Computed volumes per atom for crystals that contain gallium

We calculate volumes per atom for 7 crystals that contain gallium with HSE06+D3, running VASP 6.6.1, and list the results below. Mean atomic mass needs no calculation. The formula fixes it.

| crystal | volume per atom (Å³) | mean atomic mass (u) |
|---|---|---|
| Ga2Te5 (C2/m) | 32.52 | 111.1 |
| Ga2TeSe (P3m1) | 27.95 | 86.5 |
| GaSe (R3m) | 25.03 | 74.3 |
| GaSe (P6_3/mmc) | 25.03 | 74.3 |
| Ga4Se3S (Pm) | 24.41 | 68.5 |
| Ga4Se3S (Cm) | 24.36 | 68.5 |
| GaS (R-3m) | 22.10 | 50.9 |

The mean atomic mass and the volume per atom tend to rise together here: a higher mean atomic mass usually comes with a larger volume per atom. For the volume per atom, Ga2Te5 leads the table with 32.52 Å³, and GaS comes last with 22.10 Å³. The 3 crystals that contain sulfur have a mean volume per atom of 23.62 Å³. The others average 27.63 Å³.